## Calculated degree of spin polarisation near the Fermi level, mean nearest-neighbour distance and net spin moment per atom for crystals that contain nickel

The following table contains calculated values: the degree of spin polarisation near the Fermi level, mean nearest-neighbour distance and net spin moment per atom of 14 crystals that contain nickel, obtained with PBE in SIESTA.

| crystal | degree of spin polarisation (%) | mean nearest-neighbour distance (Å) | net moment per atom (μB) |
|---|---|---|---|
| NaNiO2 (P6_3/mmc) | 94.18 | 2.02 | 0.2 |
| TiCoNiIr (Pmmm) | 23.67 | 2.61 | 0.3 |
| Ni3Ag (Cmmm) | 74.99 | 2.61 | 0.4 |
| NiPd (NiAs type) | 80.44 | 2.63 | 0.5 |
| Ni2Pt (P-3m1) | 76.92 | 2.53 | 0.6 |
| FeNi5PdRe (P4/mmm) | 28.61 | 2.54 | 0.6 |
| FeNiB (Ima2) | 48.78 | 2.14 | 0.8 |
| CoNiPt2 (Cmmm) | 65.70 | 2.66 | 0.9 |
| Co3Ni3Cu2 (P-4m2) | 74.28 | 2.50 | 0.9 |
| Mn2NiSi (F-43m) | 53.93 | 2.46 | 1.0 |
| Co2NiPt (Cmmm) | 72.93 | 2.56 | 1.2 |
| FeNi3 (C2/m) | 72.99 | 2.49 | 1.2 |
| FeNi (WC type) | 60.45 | 2.52 | 1.6 |
| FeCoNi (I4mm) | 71.55 | 2.48 | 1.7 |

For this set, the mean nearest-neighbour distance and the net spin moment per atom appear to be unrelated. Although the mean nearest-neighbour distance is almost equal for Mn2NiSi (2.46 Å) and FeCoNi (2.48 Å), the net spin moment per atom differs markedly, at 1.0 μB against 1.7 μB.